## Computed density of states near the Fermi level and Fermi velocity for crystals that contain germanium

Here are the density of states near the Fermi level and Fermi velocity I calculated for 8 crystals that contain germanium, using WC as implemented in FLEUR MaX-R8.1. I should add that the structures used here had already been relaxed with PBE. The column with the mean atomic mass needs no calculation, as it is fixed by the formula.

| crystal | DOS within 0.2 eV of the Fermi level (states/eV per atom) | mean Fermi velocity (×10⁵ m/s) | mean atomic mass (u) |
|---|---|---|---|
| SiGe (NiAs type) | 0.373 | 11.1 | 50 |
| CoNiSiGe (Pmm2) | 0.524 | 3.3 | 55 |
| Ge3C (R3m) | 0.153 | 4.3 | 57 |
| FeGe (P6_3/mmc) | 1.069 | 2.7 | 64 |
| ZrTaGe2 (Immm) | 0.458 | 5.9 | 104 |
| La2CdGe (Amm2) | 1.129 | 2.0 | 116 |
| GePb (P-3m1) | 0.552 | 7.3 | 140 |
| PtWGe (I4mm) | 0.583 | 4.1 | 151 |

- No crystal in the table has a density of states near the Fermi level above that of La2CdGe, which is 1.129 states/eV per atom, or below that of Ge3C, which is 0.153 states/eV per atom.
- The Fermi velocity and the density of states near the Fermi level broadly run against each other here, so that a higher Fermi velocity usually comes with a lower density of states near the Fermi level.
- GePb and Ge3C go against the trend. With a Fermi velocity of 7.3 ×10⁵ m/s, GePb lies above Ge3C at 4.3 ×10⁵ m/s, while its density of states near the Fermi level is higher, at 0.552 states/eV per atom against 0.153 states/eV per atom.